## Table of effective electron masses for crystals that contain strontium

Here are 7 crystals that contain strontium with their effective electron masses. The values were calculated with PBEsol, using the unnamed code. The mean atomic mass column did not need any calculation, since it comes straight from the chemical formula.

```
crystal           mean atomic mass (u)  electron mass (mₑ)
BaSrTi2O6 (R3m)                     42                 0.8
SrSnO3 (Pnma)                       51                 0.4
SrTiO3 (R3m)                        37                 0.6
SrCaF4 (P4/mmm)                     34                 0.5
BaSrHf2O6 (R3m)                     68                 0.5
SrZrAl2O6 (R32)                     33                 1.8
Sr2ZrSnO6 (Pmm2)                    48                 0.4
```

On the whole, the mean atomic mass goes down as the effective electron mass goes up: where the effective electron mass is larger, the mean atomic mass is mostly lower. An example that does not fit is BaSrTi2O6, whose effective electron mass of 0.8 mₑ is larger than the 0.5 mₑ of SrCaF4, while its mean atomic mass, at 42 u, is higher than the 34 u of SrCaF4.